Calculated elastic constant C44 and minimum optical phonon frequency for crystals that contain carbon

We ran SevenNet-0 calculations in SevenNet on 15 crystals that contain carbon, and the table shows the resulting elastic constant C44 and minimum optical phonon frequency.

```
crystal    structure  C44 (GPa)  min. optical phonon at Γ (cm⁻¹)
TiMoC            R3m       72.9                              205
Gd3TiC         Pm-3m       23.3                               71
YNbInC        P6_3mc       35.4                               41
ZrTaC            R3m       32.3                              141
MoSiC2         P-4m2       26.0                              160
Hf2Ta5C7      I4/mmm       97.7                               49
Mn6GaCdC2     P4/mmm       26.9                               60
HfTa2CN2        P3m1      111.4                               72
Nb6AsC5        P-31m       25.4                               36
TiNb2C          R-3m       18.8                               76
Hf2NbCN2       P-3m1      122.0                               88
NbWC          P4/nmm       72.5                              104
ZrInCN        P4/mmm       86.3                              116
HfTiCN         I-4m2      105.4                              133
Ta3VC4         Pm-3m       83.4                               80
```

TiMoC shows the highest minimum optical phonon frequency in this set, 205 cm⁻¹, and Nb6AsC5 the lowest, 36 cm⁻¹. The minimum optical phonon frequency does not follow the elastic constant C44 in any recognisable pattern across this set. TiMoC and NbWC have nearly the same elastic constant C44, 72.9 GPa and 72.5 GPa, yet their minimum optical phonon frequency differs clearly, at 205 cm⁻¹ and 104 cm⁻¹.